**Crystals of space group P-62m that contain lithium: mean nearest-neighbour distance, density and band gap**

We calculated the mean nearest-neighbour distance, density and band gap of 6 crystals of space group P-62m that contain lithium with LDA in GPAW, and the results are listed below. The mean atomic mass is included for reference and follows from the formula alone.

```
crystal  mean nearest-neighbour distance (Å)  density (g/cm³)  band gap (eV)  mean atomic mass (u)
CaLiP                                 2.7086            2.364          1.203                 26.00
LiGaNi                                2.4644            6.278          0.000                 45.12
NaLi5                                 3.0734            0.741          0.000                  9.62
BaLiP                                 2.9696            3.982          0.590                 58.41
LiMg2                                 3.0364            1.511          0.000                 18.52
SrLiP                                 2.8382            3.292          1.150                 41.84
```

On the whole, crystals with a larger mean nearest-neighbour distance have a lower density, though not every pair follows this. Not all crystals follow this pattern. The mean nearest-neighbour distance is larger for BaLiP (2.9696 Å) than for CaLiP (2.7086 Å), whereas the density of BaLiP (3.982 g/cm³) is higher than that of CaLiP (2.364 g/cm³).

Looking down the mean nearest-neighbour distance column, the largest value belongs to NaLi5 (3.0734 Å) and the smallest to LiGaNi (2.4644 Å). The series CaLiP 2.7086 Å, SrLiP 2.8382 Å, BaLiP 2.9696 Å changes only one element, each time to the next one down the group, and the mean nearest-neighbour distance goes up every time.